Table: gap between filled and empty levels and maximum atomic spin moment for point defects in crystals that contain aluminium

Here we have 7 point defects in crystals that contain aluminium. For each one the table gives the gap between filled and empty levels and maximum atomic spin moment. These are calculated values, from PBE runs in VASP 6.6.1. Keep in mind where the structures come from. They were relaxed earlier with LDA.

```
crystal     crystal structure                                                                defect  gap between filled and empty levels (eV)  max. spin moment of an atom (μB)
Al2PN                     R3m                                           P vacancy, cell of 27 atoms                                      0.05                             0.105
Sc2Al2InN5                R3m                                            Zn-doped, cell of 40 atoms                                      0.00                             0.129
AlBN2                   P-4m2  N vacancy, −1.2% biaxial strain in the (001) plane, cell of 63 atoms                                      0.34                             0.129
AlBAs2                    R3m                            As vacancy (next to 1 B), cell of 27 atoms                                      0.04                             0.249
YAl3O6                     R3                            Al vacancy (site 1 of 3), cell of 39 atoms                                      0.04                             0.349
ScAlN2                    R3m                                             C-doped, cell of 28 atoms                                      1.08                             0.350
MgAl2O4                spinel                                          Mg vacancy, cell of 27 atoms                                      0.00                             0.369
```

Now compare maximum atomic spin moment and gap between filled and empty levels. In this table there is no clear relation between them.